Outward shift of the neighbours, density of states near the Fermi level and maximum shift of a host atom of point defects in crystals that contain copper

For 8 point defects in crystals that contain copper, the outward shift of the neighbours, density of states near the Fermi level and maximum shift of a host atom were calculated with r2SCAN using VASP, and the results are given below.

| crystal | crystal structure | defect | mean outward shift of neighbours (Å) | DOS within 0.4 eV of the Fermi level (states/eV per atom) | max. shift of a host atom (Å) |
|---|---|---|---|---|---|
| Cu3Pt | Cu3Au type | Cu vacancy, cell of 31 atoms | −0.02 | 0.473 | 0.0 |
| MgCu2 | cubic Laves | Cu vacancy, cell of 23 atoms | −0.04 | 0.346 | 0.0 |
| Al6Cu2Ru | P-3m1 | Cu vacancy, cell of 35 atoms | −0.05 | 0.344 | 0.7 |
| MgCu4Sn | F-43m | Sn vacancy, cell of 23 atoms | −0.05 | 0.313 | 0.3 |
| AlGaCu | half-Heusler | Ga vacancy, cell of 23 atoms | 0.02 | 0.291 | 0.0 |
| MgAl2Cu | Cmcm | Cu vacancy, cell of 31 atoms | −0.02 | 0.264 | 0.1 |
| AlCu | C2/m | Cu vacancy (site 2 of 3), cell of 29 atoms | −0.04 | 0.199 | 0.2 |
| Al5CuWMo | P4/mmm | W-on-Mo antisite, cell of 32 atoms | 0.00 | 0.127 | 0.0 |

Across the table, the outward shift of the neighbours tends to be smaller in crystals whose maximum shift of a host atom is larger. The Cu vacancy in MgAl2Cu and the Cu vacancy in MgCu2 go against this tendency. The maximum shift of a host atom of the Cu vacancy in MgAl2Cu is larger (0.1 Å against 0.0 Å), yet its outward shift of the neighbours is larger: −0.02 Å against −0.04 Å.